The outward shift of the neighbours and maximum shift of a host atom of boron vacancies in crystals that contain nitrogen

For 17 boron vacancies in crystals that contain nitrogen, the outward shift of the neighbours and maximum shift of a host atom were calculated with PBEsol using VASP, and the results are collected in the following table.

\begin{tabular}{lrrrr}
\hline
crystal & crystal structure & defect & mean outward shift of neighbours (Å) & max. shift of a host atom (Å) \\
\hline
B3AsN2 & P3m1 & B vacancy (next to 3 N), cell of 53 atoms & 0.217 & 1.311 \\
Cu4BN2Cl & P4/mmm & B vacancy, cell of 31 atoms & 0.729 & 0.729 \\
AlInB4N6 & Cm & B vacancy (site 2 of 4), cell of 35 atoms & 0.267 & 0.639 \\
AlInBN3 & Cm & B vacancy (next to 3 N), cell of 35 atoms & 0.289 & 0.606 \\
AlGa2BN4 & Pm & B vacancy, cell of 31 atoms & 0.378 & 0.518 \\
La4B2N5 & C2/m & B vacancy, cell of 32 atoms & 0.278 & 0.399 \\
AlBN2 & P3m1 & B vacancy, −1\% biaxial strain in the (0001) plane, cell of 35 atoms & 0.284 & 0.380 \\
Al2GaB3N6 & Cm & B vacancy (site 2 of 3), cell of 35 atoms & 0.328 & 0.376 \\
B6PN5 & R3 & B vacancy (site 4 of 4), cell of 47 atoms & 0.288 & 0.305 \\
GaInB2N4 & I-4 & B vacancy (site 2 of 2), cell of 31 atoms & 0.241 & 0.255 \\
Al2B3N5 & R3m & B vacancy (site 3 of 3), cell of 39 atoms & 0.212 & 0.244 \\
AlBSbN & R3m & B vacancy, cell of 27 atoms & 0.232 & 0.232 \\
BN & wurtzite & B vacancy, cell of 35 atoms & 0.147 & 0.148 \\
B5P4N & Cm & B vacancy (site 1 of 5), cell of 29 atoms & -0.083 & 0.144 \\
BC2N & Pmm2 & B vacancy, cell of 31 atoms & 0.042 & 0.110 \\
Ti4BS2N & P-3m1 & B vacancy, cell of 31 atoms & 0.038 & 0.038 \\
Hf4BN3 & Pm-3m & B vacancy, cell of 31 atoms & 0.030 & 0.030 \\
\hline
\end{tabular}

Among all entries, the largest maximum shift of a host atom is found for the B vacancy in B3AsN2 and the smallest maximum shift of a host atom for the B vacancy in Hf4BN3, with values of 1.311 Å and 0.030 Å respectively. In these crystals, a larger maximum shift of a host atom generally goes along with a larger outward shift of the neighbours. A counterexample is provided by the B vacancy in B3AsN2, whose maximum shift of a host atom of 1.311 Å is larger than the 0.376 Å of the B vacancy in Al2GaB3N6, while its outward shift of the neighbours of 0.217 Å is smaller than that of the B vacancy in Al2GaB3N6, which is 0.328 Å.